The table lists the band gap and effective hole mass of 6 crystals that contain silicon. All values were calculated with rSCAN in GPAW 26.7.0. Structures come from an earlier relaxation with r2SCAN.

| crystal | structure | band gap (eV) | hole mass (mₑ) |
|---|---|---|---|
| TiSi2O6 | C2 | 4.753 | 2.79 |
| TiSiGeO6 | P2 | 4.714 | 2.52 |
| Si2GeSnO8 | Imm2 | 3.426 | 1.37 |
| Mn2Cu4SiGeS8 | Pm | 0.899 | 0.60 |
| ZnCuAgSiS4 | I-4 | 1.515 | 0.58 |
| Si2Ge3Sn | Cm | 0.402 | 0.11 |

The effective hole mass is largest for TiSi2O6 and smallest for Si2Ge3Sn. The two values are 2.79 mₑ and 0.11 mₑ. In most cases, where the effective hole mass is larger, the band gap is larger. Compare Mn2Cu4SiGeS8 and ZnCuAgSiS4. Mn2Cu4SiGeS8 has the larger effective hole mass, 0.60 mₑ against 0.58 mₑ. Its band gap, 0.899 eV, is still smaller than the 1.515 eV of ZnCuAgSiS4. Split the table by whether the crystals contain oxygen. The 3 that do have a mean effective hole mass of 2.23 mₑ. The others have 0.43 mₑ.